Table of band gap, ionisation energy and electron affinity for films with (110) faces

For 14 films with (110) faces, the band gap, ionisation energy and electron affinity given here come from HSE06@PBE calculations run in GPAW 26.7.0. Structures used here come from an earlier relaxation with PBE.

| crystal | crystal structure | film | band gap (eV) | ionisation energy (eV) | electron affinity (eV) |
|---|---|---|---|---|---|
| Li2O(110) | antifluorite | 4.9 Å | 4.42 | 5.99 | 1.6 |
| LiI(110) | rock salt | 8.5 Å | 4.67 | 6.63 | 2.0 |
| CsI(110) | CsCl type | 13.2 Å | 4.24 | 5.61 | 1.4 |
| In2Ge2O7(110) | C2/m | 10.6 Å | 3.20 | 8.80 | 5.6 |
| CdS(110) | zinc blende | 12.6 Å | 2.29 | 6.67 | 4.4 |
| Na2HgO2(110) | I4/mmm | 9.8 Å | 3.34 | 6.15 | 2.8 |
| BN(110) | zinc blende | 9.0 Å | 3.78 | 7.58 | 3.8 |
| GaP(110) | zinc blende | 11.7 Å | 1.87 | 5.76 | 3.9 |
| BaTe(110) | rock salt | 22.6 Å | 2.00 | 4.45 | 2.4 |
| MgTe(110) | zinc blende | 9.2 Å | 3.30 | 6.34 | 3.0 |
| In2SbAs(110) | – | 9 Å, As at the surface | 0.95 | 4.99 | 4.0 |
| InP(110) | zinc blende | 4.2 Å | 2.46 | 5.82 | 3.4 |
| ZnTe(110) | zinc blende | 17.5 Å | 2.20 | 5.67 | 3.5 |
| Na5La3Lu2O10(110) | – | 8 Å, Lu at the surface | 3.55 | 5.63 | 2.1 |

The band gap tends to run against the electron affinity: a larger electron affinity usually comes with a smaller band gap. The tendency does not hold for BN(110) and BaTe(110). With a larger electron affinity (3.8 eV against 2.4 eV), BN(110) still has a larger band gap (3.78 eV against 2.00 eV). The same deviation occurs for In2Ge2O7(110) and GaP(110). With an electron affinity of 5.6 eV against 3.9 eV, In2Ge2O7(110) has the larger electron affinity, while its band gap (3.20 eV) is larger than that of GaP(110) (1.87 eV). The band gap of LiI(110), 4.67 eV, is the largest band gap listed, while that of In2SbAs(110), 0.95 eV, is the smallest band gap. The mean band gap is 2.20 eV for the 3 crystals that contain indium and 3.24 eV for all others.